Crystals that contain tungsten and their volume per atom and density

The table lists 14 crystals that contain tungsten. For each crystal it gives the volume per atom and density. All values were calculated with PBE in the unnamed plane-wave code.

```
crystal      structure  volume per atom (Å³)  density (g/cm³)
Li2W             P-6m2                  16.4              6.7
Mg2W            I4/mmm                  18.6              6.9
Ti4W              R-3m                  16.9              7.4
RbW2             P-3m1                  25.1             10.0
WGe3            P4/mmm                  16.7             10.0
HfW        zinc blende                  29.0             10.4
AuW2N3            Immm                  14.3             11.7
W2MoC4           P-6m2                  10.2             11.9
W2Cl       cubic Laves                  18.7             11.9
W3Si              I4mm                  17.7             13.6
NaW3            P4/mmm                  16.6             14.3
NiPdIrWMo         I4mm                  14.6             14.5
HfW            WC type                  18.9             15.9
W4Mo              I4/m                  16.4             16.8
```

Of all crystals here, HfW (zinc blende) has the largest volume per atom. Its value is 29.0 Å³. The smallest volume per atom is that of W2MoC4, at 10.2 Å³. There is no clear trend of the volume per atom with the density in this table. The mean atomic mass in u, divided by the volume per atom in Å³, gives the density up to a factor. That factor is 1.6605 for g/cm³.